Point defects in crystals that contain phosphorus: maximum shift of a host atom and maximum gap near the Fermi level

I calculated the maximum shift of a host atom and maximum gap near the Fermi level of 10 point defects in crystals that contain phosphorus with r2SCAN in VASP, and the table below lists the results.

```
crystal      crystal structure                                                      defect  max. shift of a host atom (Å)  max. gap near the Fermi level (eV)
RuP2                      Pnnm                                 P vacancy, cell of 23 atoms                           0.34                               0.241
AlIn4As3P2                 R3m  Al-on-P antisite (next to 1 Al and 3 In), cell of 30 atoms                           0.15                               0.273
AlIn2P3                   P3m1                           Ar interstitial, cell of 25 atoms                           1.52                               0.429
Al3InSb2AsP               Pmm2                         Al-on-In antisite, cell of 32 atoms                           0.14                               0.890
Al5GaAs3P3                P3m1            P-on-As antisite (site 2 of 3), cell of 48 atoms                           0.07                               1.599
AlGa2P3                   Imm2                           Li interstitial, cell of 31 atoms                           0.07                               1.849
MgSiP2O8                  Amm2                   P vacancy (site 2 of 2), cell of 23 atoms                           0.43                               3.082
Ga3PO7                     R3m                   O vacancy (3-fold site), cell of 32 atoms                           0.70                               3.308
YPO4                  I4_1/amd                                 O vacancy, cell of 35 atoms                           0.16                               4.565
BPO4                       I-4                           B-on-P antisite, cell of 30 atoms                           0.21                               6.565
```

The maximum gap near the Fermi level does not follow the maximum shift of a host atom in any obvious way here.